Crystals of space group R3m that contain phosphorus: bulk modulus and band gap

The table lists 12 crystals of space group R3m that contain phosphorus with their bulk modulus and band gap. All values come from PBE calculations run in the unnamed code.

| crystal | bulk modulus (GPa) | band gap (eV) |
|---|---|---|
| Ti2InNi2P | 134 | 0.152 |
| Ti2GaNi2P | 147 | 0.498 |
| Ga5As2P3 | 70 | 0.852 |
| Ti2AlNi2P | 143 | 0.372 |
| Ga2In2Sb3P | 44 | 0.000 |
| GaInSbP | 51 | 0.000 |
| GaInAsP | 59 | 0.155 |
| Al2GaIn2P5 | 71 | 0.992 |
| Al4In4SbAs3P4 | 60 | 0.683 |
| In5As2P3 | 54 | 0.000 |
| InTlP2 | 52 | 0.000 |
| In3BAs2P2 | 61 | 0.000 |

The bulk modulus and the band gap tend to move together. A higher bulk modulus usually comes with a larger band gap. There can be exceptions. Not every pair follows this. For Ti2InNi2P, the bulk modulus is 134 GPa, above the 60 GPa of Al4In4SbAs3P4. But the band gap of Ti2InNi2P is 0.152 eV, which is smaller than the 0.683 eV of Al4In4SbAs3P4. The same thing happens with Ti2GaNi2P and Al2GaIn2P5. Ti2GaNi2P has a bulk modulus of 147 GPa, and Al2GaIn2P5 has 71 GPa. That gives Ti2GaNi2P the higher bulk modulus. But in band gap it is 0.498 eV against 0.992 eV, so Ti2GaNi2P's band gap is smaller.